This table covers band gaps for 9 crystals that contain gallium. The numbers come from calculations. They were run in VASP 6.6.1 with B3LYP. Before these calculations, the structures were relaxed. The method for that step was HSE06. The mean atomic mass is known from the formula alone. The calculations do not produce it.

```
crystal	structure	band gap (eV)	mean atomic mass (u)
Ga8Sb7P	P3m1	0.761	90
Ga2SbP	Pmc2_1	1.228	73
Ga4SbP3	P6_3mc	1.701	62
Al4GaSb3P2	Imm2	1.768	60
Al8Ga2Sb5AsP4	C2	1.898	58
Al4GaSb2AsP2	C2	1.935	56
GaP	wurtzite	2.587	50
Al8Ga2SbAs5P4	C2	2.432	49
Al4GaAs3P2	Imm2	2.673	46
```

The band gap tends to go against the mean atomic mass. Crystals whose mean atomic mass is higher mostly have a band gap that is smaller. An exception is GaP compared with Al8Ga2SbAs5P4. Its mean atomic mass is higher: 50 u versus 49 u. Its band gap is larger: 2.587 eV versus 2.432 eV. Split the table into two groups. The 4 crystals that contain arsenic have a mean band gap of 2.235 eV. The rest average 1.609 eV.